### Calculated values: distance to the site's neighbours and change in volume per atom of point defects in crystals that contain silicon

For 10 point defects in crystals that contain silicon, the table gives the distance to the site's neighbours and change in volume per atom as calculated with r2SCAN in VASP 6.6.1.

| crystal | crystal structure | defect | mean distance to neighbours (Å) | change in volume (%) |
|---|---|---|---|---|
| Si3Ge5Sn2 | C2 | 20% C | 2.09 | -11.96 |
| Si4Ge3Sn2C3 | P3m1 | Ga-doped, cell of 36 atoms | 2.12 | -1.95 |
| MoSi2 | P6_222 | 11.1% V | 2.58 | -0.67 |
| SiGe3 | P3m1 | 12.5% P | 2.43 | 0.23 |
| Li2Si | R-3m | 25% Ag | 2.85 | 0.69 |
| Pd2Si | antifluorite | Au-doped, cell of 24 atoms | 2.52 | 1.01 |
| Si3Ge4Sn | Pmm2 | 25% As | 2.57 | 1.05 |
| SiGe | zinc blende | 12.5% Au | 2.47 | 1.66 |
| SiC | Cmc2_1 | 25% In, +2% biaxial strain in the (11-20) plane | 2.12 | 4.10 |
| CoNiSi4 | P4/mmm | 25% As, −1% biaxial strain in the (001) plane | 2.37 | 5.04 |

For these crystals, change in volume per atom and distance to the site's neighbours are not clearly related. Crystals that contain tin (3 in the table) average -4.29 % in change in volume per atom, the others 1.72 %.